Computed in-plane Young's modulus and effective hole mass for a set of sheets that contain zirconium

For each of 6 sheets that contain zirconium, the table gives the in-plane Young's modulus and effective hole mass as calculated with PBEsol in VASP 6.6.1.

```
crystal   in-plane Young's modulus (N/m)  hole mass (mₑ)
ZrSnS4                             59.69            0.45
ZrHf2Se6                           68.07            0.16
Zr2SeS3                            67.92            0.21
ZrSe2                              64.27            0.16
ZrSeS                              69.42            0.19
ZrHf2S6                            79.32            0.24
```

Sorting by effective hole mass does not bring the values of in-plane Young's modulus into any recognizable order.